# Net spin moment per atom, density of states near the Fermi level, mean nearest-neighbour distance and work function for a set of films with (100) faces

Below are calculated net spin moment per atom, density of states near the Fermi level, mean nearest-neighbour distance and work function for 13 films with (100) faces. The calculations used PBEsol and ran in GPAW 26.7.0.

| crystal | crystal structure | film | net moment per atom (μB) | DOS within 0.2 eV of the Fermi level (states/eV per atom) | mean nearest-neighbour distance (Å) | work function (eV) |
|---|---|---|---|---|---|---|
| RbZrFeAs2(100) | I-4m2 | 8.4 Å | 0.458 | 0.611 | 2.6597 | 3.489 |
| VPt3(100) | I4/mmm | 7.7 Å | 0.191 | 1.128 | 2.6104 | 5.200 |
| V2Ga4Pb(100) | – | 9 Å, Pb at the surface | 0.026 | 0.559 | 2.5936 | 4.073 |
| MgMn2ZnGe2(100) | – | 8 Å, Zn at the surface | 0.772 | 0.549 | 2.5147 | 4.376 |
| CeNi2Ge2(100) | I4/mmm | 8.2 Å | 0.097 | 1.619 | 2.4369 | 3.995 |
| Ni2Cu(100) | I4/mmm | 4.9 Å | 0.375 | 1.569 | 2.3750 | 4.515 |
| FeCo4(100) | C2/m | 3.6 Å | 1.938 | 1.121 | 2.3634 | 4.757 |
| FeNi(100) | P4/nmm | 3.7 Å | 1.731 | 1.277 | 2.3361 | 4.411 |
| Mn2B(100) | I4/mcm | 5.0 Å | 0.833 | 0.937 | 2.0882 | 3.746 |
| Cr2AlB2(100) | Cmmm | 4.4 Å | 0.447 | 0.813 | 1.9971 | 4.334 |
| TiNbO4(100) | I-4m2 | 3.9 Å | 0.000 | 0.387 | 1.8628 | 3.986 |
| VMnO4(100) | Cmmm | 6.3 Å | 0.596 | 0.411 | 1.8098 | 6.173 |
| VO2(100) | rutile | 4.5 Å | 0.333 | 0.399 | 1.7913 | 5.455 |

Does the net spin moment per atom follow the density of states near the Fermi level here? Not in any clear way. Split the table in two. The 3 crystals that contain iron average 1.376 μB in net spin moment per atom, the rest 0.367 μB.